### Crystals of space group C2/m that contain phosphorus with their calculated band gap, entropy at 298 K, Young's modulus and longitudinal speed of sound

Listed are 7 crystals of space group C2/m that contain phosphorus and their band gap, entropy at 298 K, Young's modulus and longitudinal speed of sound. The calculations used PBEsol and were carried out in VASP.

```
crystal     band gap (eV)  entropy at 298 K (J/(K·mol of atoms))  Young's modulus (GPa)  longitudinal speed of sound (km/s)
Ca6As2PI3           1.396                                   38.6                  53.88                                 4.1
Ca6AsP2I3           1.435                                   37.4                  55.50                                 4.3
SrCaCd4P4           0.806                                   35.6                  93.23                                 4.6
Ba3SrLi4P4          0.914                                   32.0                  77.92                                 4.8
BaSr3Li4P4          1.066                                   30.2                  86.11                                 5.3
TaP2                0.000                                   22.6                 294.01                                 6.2
NbP2                0.000                                   20.8                 271.36                                 7.6
```

Crystals with a larger band gap tend to have a lower Young's modulus. Not every crystal fits. Ca6AsP2I3 has the larger band gap (1.435 eV, against 1.396 eV for Ca6As2PI3) but the higher Young's modulus (55.50 GPa, against 53.88 GPa).